## Calculated maximum atomic spin moment and maximum gap near the Fermi level of point defects in crystals that contain silicon

PBE+D3 calculations performed in SIESTA 5.4.2 provide the maximum atomic spin moment and maximum gap near the Fermi level of the 6 point defects in crystals that contain silicon collected here. The crystal structures used here had previously been relaxed with PBE.

```
crystal       crystal structure                                     defect  max. spin moment of an atom (μB)  max. gap near the Fermi level (eV)
NaLiSi2Ge2N6                 Cm                                    16.7% C                              0.73                                2.39
Ge2SiN4                   I-42d                 Al-doped, cell of 28 atoms                              0.09                                2.36
Mg4SiGeO8                  P3m1                                   12.5% Ag                              0.45                                2.23
Si5GeN8                      Pm                  C-doped, cell of 28 atoms                              0.55                                2.10
SiGeO4                       C2                                    4.17% N                              0.68                                1.75
MgSiN2                   Pna2_1  N vacancy (site 1 of 2), cell of 31 atoms                              0.26                                1.75
```

The maximum gap near the Fermi level shows no systematic dependence on the maximum atomic spin moment for these crystals.